### Calculated density and lattice parameter a for crystals of the CsCl type

This report covers 11 crystals of the CsCl type. Their density and lattice parameter a were obtained from PBEsol+D3(BJ) calculations carried out with VASP 6.6.1. We list the mean atomic mass as well, but it is fixed by the formula and not computed in these runs.

| crystal | density (g/cm³) | mean atomic mass (u) | a (Å) |
|---|---|---|---|
| TaTe | 13.79 | 154.27 | 3.337 |
| SnTe | 7.91 | 123.16 | 3.726 |
| BiS | 9.43 | 120.52 | 3.489 |
| PbS | 9.07 | 119.63 | 3.524 |
| WS | 13.92 | 107.95 | 2.953 |
| TiPd | 8.66 | 77.14 | 3.092 |
| YCu | 6.62 | 76.23 | 3.369 |
| TiAl | 4.12 | 37.42 | 3.114 |
| ClO | 3.71 | 25.72 | 2.844 |
| SiF | 2.96 | 23.54 | 2.977 |
| LiF | 2.82 | 12.97 | 2.481 |

The largest lattice parameter a belongs to SnTe (3.726 Å), the smallest lattice parameter a to LiF (2.481 Å). Crystals with a higher mean atomic mass tend to have a larger lattice parameter a as well, though this is not a strict rule. The tendency does not hold for TaTe and PbS. The mean atomic mass of TaTe is higher, 154.27 u compared with 119.63 u, but its lattice parameter a, 3.337 Å, is smaller than that of PbS, 3.524 Å.